The table lists estimated Vickers hardness, Poisson's ratio and elastic constant C44 for 11 crystals that contain nitrogen, calculated with PET-OMat-S in UPET 0.3.1. Only the mean atomic mass is not a calculated quantity, as it is set by the formula.

```json
[
  {"crystal": "Ga3InAs2N2 (P3m1)", "estimated Vickers hardness (GPa)": 3.37, "Poisson's ratio": 0.36, "mean atomic mass (u)": 62.7, "C44 (GPa)": 25.45},
  {"crystal": "In5As2N3 (I-4m2)", "estimated Vickers hardness (GPa)": 4.17, "Poisson's ratio": 0.34, "mean atomic mass (u)": 76.6, "C44 (GPa)": 34.42},
  {"crystal": "Al2InAs2N (I-4m2)", "estimated Vickers hardness (GPa)": 5.41, "Poisson's ratio": 0.31, "mean atomic mass (u)": 55.4, "C44 (GPa)": 41.95},
  {"crystal": "Ga3In4N7 (R3m)", "estimated Vickers hardness (GPa)": 10.20, "Poisson's ratio": 0.28, "mean atomic mass (u)": 54.7, "C44 (GPa)": 56.64},
  {"crystal": "AlGaIn6N8 (P3m1)", "estimated Vickers hardness (GPa)": 9.63, "Poisson's ratio": 0.29, "mean atomic mass (u)": 56.1, "C44 (GPa)": 57.84},
  {"crystal": "Al4GaIn7N12 (P3m1)", "estimated Vickers hardness (GPa)": 10.60, "Poisson's ratio": 0.29, "mean atomic mass (u)": 47.9, "C44 (GPa)": 59.17},
  {"crystal": "AlGa2PN2 (P3m1)", "estimated Vickers hardness (GPa)": 10.08, "Poisson's ratio": 0.26, "mean atomic mass (u)": 37.6, "C44 (GPa)": 61.31},
  {"crystal": "Al5As2N3 (I-4m2)", "estimated Vickers hardness (GPa)": 7.48, "Poisson's ratio": 0.32, "mean atomic mass (u)": 32.7, "C44 (GPa)": 72.35},
  {"crystal": "InSiCN (P3m1)", "estimated Vickers hardness (GPa)": 16.06, "Poisson's ratio": 0.22, "mean atomic mass (u)": 42.2, "C44 (GPa)": 90.86},
  {"crystal": "Al5In2N7 (I-4m2)", "estimated Vickers hardness (GPa)": 14.08, "Poisson's ratio": 0.27, "mean atomic mass (u)": 33.0, "C44 (GPa)": 128.29},
  {"crystal": "AlGa2BN4 (P-42m)", "estimated Vickers hardness (GPa)": 21.13, "Poisson's ratio": 0.23, "mean atomic mass (u)": 29.2, "C44 (GPa)": 179.89}
]
```

With 179.89 GPa, AlGa2BN4 tops the table in elastic constant C44. At the bottom is Ga3InAs2N2, with 25.45 GPa. Broadly, a crystal with a higher elastic constant C44 has a lower mean atomic mass.

Compared with Ga3InAs2N2, In5As2N3 has a higher elastic constant C44 (34.42 GPa, 25.45 GPa) and still a higher mean atomic mass (76.6 u, 62.7 u). For the 4 entries that contain arsenic, the mean elastic constant C44 comes to 43.54 GPa, compared with 90.57 GPa for the rest.